## Mean nearest-neighbour distance and formation energy for crystals of space group R3m

For 19 crystals of space group R3m, the mean nearest-neighbour distance and formation energy were calculated with PET-OMat-S in UPET. The values are given below.

| crystal | mean nearest-neighbour distance (Å) | formation energy (eV/atom) |
|---|---|---|
| ScBN2 | 1.71 | -0.67 |
| Si2C3 | 1.76 | 0.44 |
| CrMo2Si2N5 | 1.98 | -0.34 |
| SiPbC2 | 1.99 | 0.84 |
| HfGe2N4 | 1.99 | -0.42 |
| AlB4As5 | 2.12 | 0.04 |
| Al4Sb2PN | 2.32 | -0.17 |
| Ge2Sn5C3 | 2.38 | 0.63 |
| ZnSiAs2 | 2.39 | -0.10 |
| Ti2AlNi2P | 2.39 | -0.67 |
| Si2Ge3 | 2.42 | 0.02 |
| Ga3In2P5 | 2.43 | -0.31 |
| Si3Ge3Sn2 | 2.48 | 0.11 |
| SiGe2Sn | 2.49 | 0.09 |
| TaNb3Co8 | 2.51 | -0.17 |
| CoNiPt2 | 2.55 | -0.01 |
| CrCd2Pt2Ru | 2.66 | 0.35 |
| KMnSe2 | 2.79 | -0.73 |
| Cd3PbTe2Se2 | 2.97 | -0.39 |

The highest formation energy in the table is found for SiPbC2 (0.84 eV/atom), the lowest for KMnSe2 (-0.73 eV/atom). No tendency linking the mean nearest-neighbour distance to the formation energy can be made out from these values. Mean formation energy: 0.64 eV/atom for the 3 crystals that contain carbon, -0.21 eV/atom for all others.